Table of lattice parameter a and density for crystals of space group I4_1/amd that contain fluorine

For 7 crystals of space group I4_1/amd that contain fluorine, the lattice parameter a and density were calculated with PBE in Quantum ESPRESSO 7.5 and are given below. The mean atomic mass is not a result of the calculations. It follows from the formula.

\begin{tabular}{lrrr}
\hline
crystal & mean atomic mass (u) & a (Å) & density (g/cm³) \\
\hline
LiCoF4 & 23.64 & 6.42 & 3.048 \\
LiFeF4 & 23.13 & 6.38 & 3.276 \\
LiMnF4 & 22.98 & 6.30 & 3.246 \\
LiCrF4 & 22.49 & 6.27 & 3.329 \\
ZnHgF4 & 56.99 & 5.41 & 7.319 \\
CaZnF4 & 30.24 & 5.31 & 4.060 \\
MgZnF4 & 27.61 & 5.04 & 4.298 \\
\hline
\end{tabular}

Crystals with a higher density tend to have a smaller lattice parameter a. LiFeF4 and LiMnF4 do not follow this: LiFeF4 has the higher density (3.276 g/cm³ against 3.246 g/cm³), but its lattice parameter a is larger (6.38 Å against 6.30 Å).

Averaged over the 3 crystals that contain zinc, the lattice parameter a is 5.25 Å, against 6.34 Å for the rest. The lattice parameter a ranges from 5.04 Å for MgZnF4 to 6.42 Å for LiCoF4.